Calculated maximum gap near the Fermi level and defect formation energy of point defects in crystals that contain aluminium

The maximum gap near the Fermi level and defect formation energy of 9 point defects in crystals that contain aluminium are listed in the table below. All values were calculated at the PBEsol level with the unnamed plane-wave code.

```
crystal     crystal structure                                               defect  max. gap near the Fermi level (eV)  defect formation energy (eV)
Sc3AlO6                    R3                  Sc-on-Al antisite, cell of 40 atoms                               4.366                        -1.288
ScAl2GaN4                  Pm           Al vacancy (site 2 of 2), cell of 31 atoms                               2.486                         9.152
ScZn3AlO6                 R3m    Al-on-Zn antisite (site 2 of 3), cell of 33 atoms                               2.053                        -2.176
Mg2Al3GaO8               R-3m  O vacancy (next to 3 Al and 1 Mg), cell of 27 atoms                               2.036                         6.717
Al2GaInN4               P-42m                  Ga-on-In antisite, cell of 32 atoms                               1.947                        -1.461
AlGaAg2S4                 I-4                          S vacancy, cell of 31 atoms                               1.319                         2.543
Al4Ga3P7                  R3m                    Cu interstitial, cell of 43 atoms                               1.283                         1.717
Al2In5P7                  R3m                     O interstitial, cell of 43 atoms                               1.070                        -2.432
AlIn2As2P                Imm2                  As-on-Al antisite, cell of 30 atoms                               0.587                         2.092
```

The maximum gap near the Fermi level ranges from 0.587 eV for the As-on-Al antisite in AlIn2As2P to 4.366 eV for the Sc-on-Al antisite in Sc3AlO6. No consistent trend linking the defect formation energy to the maximum gap near the Fermi level can be identified from the values listed. Although the Al-on-Zn antisite in ScZn3AlO6 and the O vacancy in Mg2Al3GaO8 have nearly equal values of the maximum gap near the Fermi level, 2.053 eV and 2.036 eV, the defect formation energy is -2.176 eV for the Al-on-Zn antisite in ScZn3AlO6 and 6.717 eV for the O vacancy in Mg2Al3GaO8.

Only neutral defects are treated here. Their energies are referenced to the pure elements, with which atoms are exchanged.